Density, formation energy and volume per atom of crystals that contain sodium

We calculated density, formation energy and volume per atom for 19 crystals that contain sodium. The method was MACE-MPA-0+D3(BJ), and the program was MACE 0.3.16.

```
crystal	structure	density (g/cm³)	formation energy (eV/atom)	volume per atom (Å³)
Na3LiC4	Pmm2	1.6	0.1585	15.9
Na3Sb	P6_3/mmc	2.9	-0.4415	27.5
NaSbTeSe	P2/m	5.2	-0.5601	27.8
NaS	P-62m	2.1	-0.9737	22.0
NaLiTaNbS6	R3	4.2	-0.9939	19.8
Na2LiC3N3O3	Cm	1.8	-1.1172	13.5
KNa2AgO2	I4mm	3.4	-1.1412	18.2
Na2Al2SeS3	C2	2.5	-1.2398	22.5
NaHSeO4	P2_1/c	3.0	-1.2802	13.3
NaAgCO3	P6_3/mmc	4.1	-1.3836	12.9
K5NaSb2O8	P2	3.8	-1.8039	16.1
KNa5Sb2O8	P2	4.2	-1.8892	12.9
Na3TaSb2O9	P-3m1	5.7	-2.1264	12.3
NaLiTaNbO6	C2	5.1	-2.6903	13.0
NaTaO3	Fd-3m	5.9	-2.7423	14.2
NaLiTa2O6	R3	7.1	-2.8721	11.4
NaLaZr2O6	I-42m	5.3	-3.3397	13.7
NaLaZr2O6	Imm2	5.4	-3.3597	13.6
NaLaZrHfO6	I-4	6.5	-3.4208	13.5
```

Where the density is higher, the formation energy is usually lower. The tendency does not hold for NaSbTeSe and NaHSeO4. NaSbTeSe has a higher density (5.2 g/cm³ vs. 3.0 g/cm³). Its formation energy is nonetheless higher (-0.5601 eV/atom vs. -1.2802 eV/atom). Na3Sb likewise runs against the tendency when compared with Na2LiC3N3O3. The density of Na3Sb is 2.9 g/cm³, which is higher than the 1.8 g/cm³ of Na2LiC3N3O3. Its formation energy, however, is -0.4415 eV/atom and thus higher than -1.1172 eV/atom. For the 3 crystals that contain lanthanum, the mean formation energy is -3.3734 eV/atom. For the rest it is -1.4436 eV/atom.